Mean nearest-neighbour distance and surface energy across films that contain palladium

I calculated the mean nearest-neighbour distance and surface energy for 10 films that contain palladium with PET-OMAD-S, using UPET 0.3.1, and put the results in the table below.

| crystal | crystal structure | film | mean nearest-neighbour distance (Å) | surface energy (J/m²) |
|---|---|---|---|---|
| Au3Pd(111) | Cu3Au type | 4.7 Å | 2.789 | 1.150 |
| HgPd(110) | P4/mmm | 10.6 Å | 2.788 | 0.976 |
| Pd2PtBi3(11-20) | R-3c | 3.7 Å | 2.737 | 0.607 |
| Pd8Mo(110) | I4/mmm | 11.6 Å | 2.661 | 1.641 |
| LaPd2Ge2(100) | I4/mmm | 6.5 Å | 2.596 | 1.113 |
| GaPd2(001) | Pnma | 7.8 Å | 2.506 | 1.615 |
| PdPtAs4(100) | P-1 | 4.2 Å | 2.502 | 0.672 |
| Pd5PtGe3(010) | Amm2 | 5.8 Å | 2.470 | 1.483 |
| PdPtSi(10-10) | P-62m | 5.6 Å | 2.397 | 1.861 |
| PdPtS2(110) | Pmm2 | 6.0 Å | 2.256 | 0.732 |

At the top end for surface energy is PdPtSi(10-10) with 1.861 J/m². At the bottom is Pd2PtBi3(11-20) with 0.607 J/m². I don't see any clear relation between the mean nearest-neighbour distance and the surface energy in this table. With 2.506 Å and 2.502 Å, GaPd2(001) and PdPtAs4(100) are almost level in mean nearest-neighbour distance. Their surface energy is another matter: 1.615 J/m² against 0.672 J/m².